**Results for the formation energy, mean nearest-neighbour distance and density of crystals that contain sodium**

Using UPET and PET-MAD-S 1.6+D3(BJ), we determined the formation energy, mean nearest-neighbour distance and density of 14 crystals that contain sodium. The table summarizes these results. Values of the mean atomic mass were taken from the formula of each crystal rather than from the calculations.

| crystal | structure | formation energy (eV/atom) | mean nearest-neighbour distance (Å) | density (g/cm³) | mean atomic mass (u) |
|---|---|---|---|---|---|
| Na2PdC2 | P-3m1 | -0.039 | 1.93 | 3.38 | 35 |
| NaHgSb | P6_3/mmc | -0.292 | 3.01 | 6.68 | 115 |
| Na3LiH4 | Pm-3m | -0.298 | 2.28 | 1.39 | 10 |
| NaAuSe | P4/nmm | -0.406 | 2.81 | 7.21 | 100 |
| Na6BiSb | P-6m2 | -0.557 | 3.09 | 3.37 | 59 |
| CsNa2CuTe2 | P4mm | -0.581 | 2.88 | 3.88 | 83 |
| CsNa2CuSe2 | P4mm | -0.702 | 2.69 | 3.69 | 67 |
| NaBiS2 | Fdd2 | -0.964 | 2.71 | 5.32 | 74 |
| Na2TaNbS6 | Fm-3m | -1.085 | 2.60 | 3.83 | 51 |
| NaS | P6_3/mmc | -1.116 | 2.50 | 2.16 | 28 |
| Na4ZnCdS4 | I222 | -1.198 | 2.53 | 3.05 | 40 |
| Na4SrTe2F2 | P4/mmm | -1.846 | 2.60 | 2.94 | 53 |
| NaBr | rock salt | -1.978 | 2.95 | 3.34 | 51 |
| NaF | rock salt | -3.019 | 2.28 | 2.93 | 21 |

The extremes of the mean nearest-neighbour distance were 3.09 Å for Na6BiSb and 1.93 Å for Na2PdC2. The data showed a general tendency for the mean atomic mass to be higher where the mean nearest-neighbour distance was larger. One deviation concerned Na6BiSb and NaAuSe. Although Na6BiSb had the larger mean nearest-neighbour distance, with 3.09 Å against 2.81 Å, its mean atomic mass (59 u) was lower than that of NaAuSe (100 u).

Calculations of this kind did not establish whether all of these crystals can be made, and some exist only on paper.